## Computed mean nearest-neighbour distance and formation energy for crystals of space group P4/mmm

For 8 crystals of space group P4/mmm, the mean nearest-neighbour distance and formation energy given in the table were obtained from PBE calculations performed with VASP. Unlike the other columns, the mean atomic mass was obtained from the formula rather than from the calculations.

| crystal | mean atomic mass (u) | mean nearest-neighbour distance (Å) | formation energy (eV/atom) |
|---|---|---|---|
| MnFe2Ni9 | 58 | 2.4944 | −0.10 |
| Ba4Zr5PbO15 | 58 | 2.2816 | −3.15 |
| BePbS2 | 70 | 2.7395 | 0.01 |
| CoNi9Pt2 | 81 | 2.5172 | −0.04 |
| La2ZnRh | 112 | 3.1538 | −0.48 |
| ScAuTe2 | 124 | 3.1175 | −0.44 |
| ZnPdW6 | 159 | 2.7829 | 0.24 |
| Mn2FePt9 | 160 | 2.7612 | −0.31 |

The largest mean nearest-neighbour distance in the table is found for La2ZnRh, at 3.1538 Å, and the smallest for Ba4Zr5PbO15, at 2.2816 Å. The mean atomic mass and the mean nearest-neighbour distance tend to increase together, so that crystals whose mean atomic mass is higher mostly show a larger mean nearest-neighbour distance. Not all pairs follow the trend. For Mn2FePt9, the mean atomic mass is higher than for La2ZnRh (160 u against 112 u), while the mean nearest-neighbour distance of Mn2FePt9 (2.7612 Å) is smaller than that of La2ZnRh (3.1538 Å).